A table of surface energy, mean nearest-neighbour distance and work function for films that contain silicon

The 9 films that contain silicon in the table were treated with PBE in Quantum ESPRESSO 7.5, and their surface energy, mean nearest-neighbour distance and work function are given as calculated.

| crystal | crystal structure | film | surface energy (J/m²) | mean nearest-neighbour distance (Å) | work function (eV) |
|---|---|---|---|---|---|
| NiSi(100) | Pnma | 13.0 Å | 2.107 | 2.287 | 4.86 |
| Ni2SiGe(010) | Pmn2_1 | 5.3 Å | 1.592 | 2.352 | 4.67 |
| MoSiC2(11-20) | R3m | 4.7 Å | 1.813 | 1.879 | 4.67 |
| TiPtSi2(100) | Pmn2_1 | 6.1 Å | 1.086 | 2.505 | 4.56 |
| TiNiSiGe(100) | Pmn2_1 | 3.9 Å | 1.209 | 2.426 | 4.52 |
| TaWSi4(100) | Cmmm | 4.6 Å | 2.103 | 2.577 | 4.44 |
| ZrTiSi2(010) | Pmc2_1 | 5.2 Å | 2.244 | 2.525 | 3.92 |
| La2AlPtSi2(100) | Imm2 | 8.5 Å | 1.214 | 2.672 | 3.44 |
| CaSi(001) | Cmcm | 11.7 Å | 0.758 | 2.745 | 3.33 |

- No crystal in the table exceeds CaSi(001) in mean nearest-neighbour distance, at 2.745 Å, and none falls below MoSiC2(11-20), at 1.879 Å.
- Crystals with a larger mean nearest-neighbour distance tend to have a smaller work function.
- Compared with MoSiC2(11-20), NiSi(100) has a larger mean nearest-neighbour distance (2.287 Å against 1.879 Å) but a larger work function (4.86 eV against 4.67 eV), contrary to the trend.